Outward shift of the neighbours and maximum shift of a host atom of point defects in crystals that contain tungsten

Calculations with EAM in LAMMPS give the outward shift of the neighbours and maximum shift of a host atom of 11 point defects in crystals that contain tungsten, collected in the table below.

| crystal | crystal structure | defect | mean outward shift of neighbours (Å) | max. shift of a host atom (Å) |
|---|---|---|---|---|
| Ta3W2 | Fmmm | Ta-on-W antisite, cell of 35 atoms | 0.01 | 0.04 |
| TaWMo | I4mm | Mo-on-W antisite, cell of 27 atoms | 0.00 | 0.01 |
| WMo7 | Im-3m | Mo-on-W antisite, cell of 32 atoms | 0.00 | 0.01 |
| WMo3 | P4/mmm | Mo-on-W antisite, cell of 32 atoms | 0.00 | 0.01 |
| WMo | Cmme | W vacancy, −1.6% biaxial strain in the (001) plane, cell of 35 atoms | -0.01 | 0.07 |
| TaW2 | Fmmm | Ta vacancy, −1.2% biaxial strain in the (001) plane, cell of 35 atoms | -0.02 | 0.10 |
| ZrW2 | I4_1/amd | W-on-Zr antisite, −2.4% biaxial strain in the (001) plane, cell of 24 atoms | -0.03 | 0.03 |
| WMo8 | I4/mmm | Mo vacancy (next to 8 Mo), cell of 26 atoms | -0.04 | 0.05 |
| W3Mo5 | Pmmm | Mo vacancy (site 1 of 4), cell of 31 atoms | -0.05 | 0.08 |
| W4Mo3 | I4/mmm | W vacancy (next to 4 Mo and 4 W), cell of 34 atoms | -0.06 | 0.08 |
| TaW | Cmmm | Ta vacancy, cell of 31 atoms | -0.06 | 0.07 |

Where the outward shift of the neighbours is larger, the maximum shift of a host atom is mostly smaller. Not every pair fits. With an outward shift of the neighbours of -0.02 Å, the Ta vacancy in TaW2 is ahead of the Ta vacancy in TaW at -0.06 Å, but its maximum shift of a host atom of 0.10 Å is larger than the 0.07 Å of the Ta vacancy in TaW.